### Comparing maximum atomic spin moment and gap between filled and empty levels among point defects in crystals that contain silicon

For 8 point defects in crystals that contain silicon, we collect here the maximum atomic spin moment and gap between filled and empty levels as calculated with HSE06+D3(BJ) using VASP 6.6.1. Before these calculations, all structures were relaxed with PBEsol.

```
crystal   crystal structure                                      defect  max. spin moment of an atom (μB)  gap between filled and empty levels (eV)
Si2PbC3              P6_3mc                Pb vacancy, cell of 35 atoms                             0.376                                       0.0
Si4SnC5                  Cm  Si vacancy (site 3 of 4), cell of 29 atoms                             0.367                                       1.0
Si5GeN8                R-3m                   C-doped, cell of 28 atoms                             0.355                                       0.0
Si3N4                P6_3/m                Si vacancy, cell of 27 atoms                             0.777                                       0.0
MgSiN2               Pna2_1                  Ag-doped, cell of 32 atoms                             0.296                                       0.5
SiGe5N8               F-43m                  Ga-doped, cell of 28 atoms                             0.116                                       0.0
Si3Ge3N8                 Pm  Si vacancy (site 1 of 3), cell of 27 atoms                             0.700                                       1.1
Si2GeO6                  C2                  Al-doped, cell of 36 atoms                             0.255                                       0.6
```

The gap between filled and empty levels does not follow the maximum atomic spin moment in any clear way across this set.